For 18 crystals that contain selenium, the density, volume per atom and formation energy were calculated with PBE using Quantum ESPRESSO, and the results are collected in the table below.

<table>
<tr><th>crystal</th><th>structure</th><th>density (g/cm³)</th><th>volume per atom (Å³)</th><th>formation energy (eV/atom)</th></tr>
<tr><td>Rb8Se3S</td><td>Pm-3m</td><td>3.039</td><td>43.4</td><td>-1.054</td></tr>
<tr><td>Cs2Se3</td><td>Cmc2_1</td><td>4.114</td><td>40.6</td><td>-0.847</td></tr>
<tr><td>SnPbTeSe</td><td>P4/mmm</td><td>6.966</td><td>31.7</td><td>-0.385</td></tr>
<tr><td>Sc3GaTe5Se</td><td>Pm</td><td>5.016</td><td>30.5</td><td>-1.019</td></tr>
<tr><td>Hg6TeSe2S3</td><td>P3m1</td><td>7.365</td><td>29.8</td><td>-0.137</td></tr>
<tr><td>Sc2GeTe3Se</td><td>Imm2</td><td>5.274</td><td>28.1</td><td>-0.882</td></tr>
<tr><td>Pb5SeS4</td><td>R-3m</td><td>7.478</td><td>27.6</td><td>-0.559</td></tr>
<tr><td>NaBiSe2</td><td>Fd-3m</td><td>5.889</td><td>27.5</td><td>-0.735</td></tr>
<tr><td>Cd2BiAsSe6</td><td>P31m</td><td>6.014</td><td>27.1</td><td>-0.176</td></tr>
<tr><td>Zr2HfTiSe8</td><td>C222</td><td>5.498</td><td>26.2</td><td>-1.118</td></tr>
<tr><td>Cu2GePbSe4</td><td>I-4</td><td>5.756</td><td>26.1</td><td>-0.220</td></tr>
<tr><td>LiBiSe2</td><td>P4mm</td><td>6.037</td><td>25.7</td><td>-0.657</td></tr>
<tr><td>LiSnTeSe</td><td>R3m</td><td>5.468</td><td>25.2</td><td>-0.584</td></tr>
<tr><td>Zn5Te2Se2S</td><td>R3m</td><td>5.098</td><td>25.1</td><td>-0.582</td></tr>
<tr><td>MgPbSe2</td><td>I4/mcm</td><td>6.464</td><td>25.0</td><td>-0.768</td></tr>
<tr><td>Zr2InSe3</td><td>P-3m1</td><td>5.976</td><td>24.7</td><td>-1.009</td></tr>
<tr><td>Li4SeS</td><td>R-3m</td><td>2.293</td><td>16.7</td><td>-1.309</td></tr>
<tr><td>Ni2SeS</td><td>P-6m2</td><td>6.554</td><td>14.5</td><td>-0.229</td></tr>
</table>

At the top of the range for formation energy is Hg6TeSe2S3, with -0.137 eV/atom. At the bottom is Li4SeS, with -1.309 eV/atom. There is a general tendency for the density to rise with the formation energy: a higher formation energy mostly goes with a higher density. The trend does not hold everywhere. Compare Zn5Te2Se2S and Zr2InSe3, with a formation energy of -0.582 eV/atom and -1.009 eV/atom respectively. Although Zn5Te2Se2S has the higher formation energy, its density of 5.098 g/cm³ is lower than the 5.976 g/cm³ found for Zr2InSe3. The same is true of Cs2Se3 and Zr2HfTiSe8. With a formation energy of -0.847 eV/atom, Cs2Se3 sits above Zr2HfTiSe8 at -1.118 eV/atom, yet the density of Cs2Se3 (4.114 g/cm³) is lower than that of Zr2HfTiSe8 (5.498 g/cm³).

Some of the crystals considered here are hypothetical, and calculations of this sort do not reveal which of them could be made.